This table gathers calculated band gaps for 10 crystals that contain selenium. The calculations were done in GPAW with SCAN. The crystal structures had been relaxed with PBEsol before these calculations. The column with the mean atomic mass needs no calculation, since the formula fixes it.

```
crystal       structure  band gap (eV)  mean atomic mass (u)
Cd4SeS3           P-43m          1.319                 78.10
LiCoSe2            R-3m          0.794                 55.95
ZrCdAu6Se3S3         R3          0.449                122.75
Pb4SeS3           Pm-3m          0.418                125.49
Pb3TeSeS           I4mm          0.415                143.37
Pb2SeS           P4/mmm          0.352                131.36
PdSe2              Pa-3          0.000                 88.12
TlCu4Se3         P4/mmm          0.000                 86.93
Ge4Se3S5             Cm          0.000                 57.31
ZnGeSe2            R-3m          0.000                 73.99
```

The mean atomic mass does not follow the band gap in any obvious direction for this set.